## Lattice parameter a and electron mean free path at 300 K of crystals of the Cu3Au type

The lattice parameter a and electron mean free path at 300 K of 16 crystals of the Cu3Au type fill the table below. None of these numbers is measured. The unnamed code computes them all with PBEsol.

```
crystal  a (Å)  electron mean free path at 300 K (nm)
Cu3Ge    3.657                                     13
Cu3Au    3.712                                     32
NbRh3    3.845                                     13
TaRu3    3.854                                      5
TiPt3    3.899                                     44
MgPd3    3.906                                     12
AuPd3    3.926                                     16
AgMo3    3.947                                      7
CuAg3    3.949                                     38
TaPt3    3.952                                      2
Ag3Pt    4.009                                     38
LuPd3    4.018                                     17
LuPt3    4.025                                     10
ScGa3    4.049                                      8
InAg3    4.138                                     19
ScZr3    4.466                                      2
```

Between Cu3Ge, at 3.657 Å, and ScZr3, at 4.466 Å, lie the lattice parameters a of all the other crystals. This set of crystals reveals no clear connection between the electron mean free path at 300 K and the lattice parameter a. Among the crystals, 3 contain copper. Their mean lattice parameter a is 3.773 Å, against 4.003 Å for all the others.